Calculations with optB88-vdW in CP2K 2026.2 gave the density and volume per atom shown here. The table contains 8 crystals that contain molybdenum. The mean atomic mass was taken from the formula, not from the calculations.

```json
[
  {"crystal": "AgMo", "structure": "Cmmm", "density (g/cm³)": 10.1, "mean atomic mass (u)": 101.91, "volume per atom (Å³)": 16.715},
  {"crystal": "Ta2Mo2Si5Ge3", "structure": "Amm2", "density (g/cm³)": 8.3, "mean atomic mass (u)": 76.01, "volume per atom (Å³)": 15.177},
  {"crystal": "Mo2TeSe", "structure": "P3m1", "density (g/cm³)": 8.0, "mean atomic mass (u)": 99.62, "volume per atom (Å³)": 20.709},
  {"crystal": "WMoSi4", "structure": "Cmme", "density (g/cm³)": 7.8, "mean atomic mass (u)": 65.36, "volume per atom (Å³)": 13.827},
  {"crystal": "PtMoSe4", "structure": "P-3m1", "density (g/cm³)": 7.5, "mean atomic mass (u)": 101.15, "volume per atom (Å³)": 22.325},
  {"crystal": "ReMoP2I2", "structure": "Pmc2_1", "density (g/cm³)": 7.0, "mean atomic mass (u)": 99.65, "volume per atom (Å³)": 23.751},
  {"crystal": "ReWMo2P4I4", "structure": "Pm", "density (g/cm³)": 7.0, "mean atomic mass (u)": 99.45, "volume per atom (Å³)": 23.756},
  {"crystal": "NbMoSe3S", "structure": "P3m1", "density (g/cm³)": 5.9, "mean atomic mass (u)": 76.30, "volume per atom (Å³)": 21.483}
]
```

Among these crystals, the volume per atom is largest for ReWMo2P4I4 (23.756 Å³). It is smallest for WMoSi4 (13.827 Å³). The volume per atom and the density tend to move in opposite directions. Where the volume per atom is larger, the density is mostly lower.

AgMo and WMoSi4 go against this tendency. AgMo has the larger volume per atom of the two (16.715 Å³ against 13.827 Å³). Yet its density is higher (10.1 g/cm³ against 7.8 g/cm³). Why is AgMo denser than WMoSi4? Its atoms are heavier on average, 101.91 u against 65.36 u. The larger volume per atom of AgMo does not offset this. Density is mass over volume, so this is the entire reason.

Some crystals in this list exist only on paper. The calculations do not show whether they can be made.